Calculations with PET-OMat-S+D3(BJ) in UPET gave the mean nearest-neighbour distance and surface energy shown here. The table contains 7 films that contain cadmium.

\begin{tabular}{lrrrr}
\hline
crystal & crystal structure & film & mean nearest-neighbour distance (Å) & surface energy (J/m²) \\
\hline
Zn3Cd2SeS4(11-20) & R3m & 8.0 Å & 2.3657 & 0.520 \\
CdHgS2(10-10) & P6\_3mc & 7.2 Å & 2.4644 & 0.464 \\
Cd4HgS5(11-20) & R3m & 6.3 Å & 2.4974 & 0.543 \\
Cd4TeSeS2(010) & Cm & 10.7 Å & 2.5690 & 0.393 \\
Cd5Te2Se3(100) & Imm2 & 6.8 Å & 2.6598 & 0.424 \\
Cd6Te5Se(10-10) & P31m & 13.9 Å & 2.7447 & 0.331 \\
CdTe(10-10) & wurtzite & 4.0 Å & 2.7834 & 0.309 \\
\hline
\end{tabular}

As a rule, a higher surface energy comes with a smaller mean nearest-neighbour distance. The trend is clear but not strict. Cd4HgS5(11-20) and Zn3Cd2SeS4(11-20) go against this tendency. Cd4HgS5(11-20) has the higher surface energy of the two (0.543 J/m² against 0.520 J/m²). Yet its mean nearest-neighbour distance is larger (2.4974 Å against 2.3657 Å).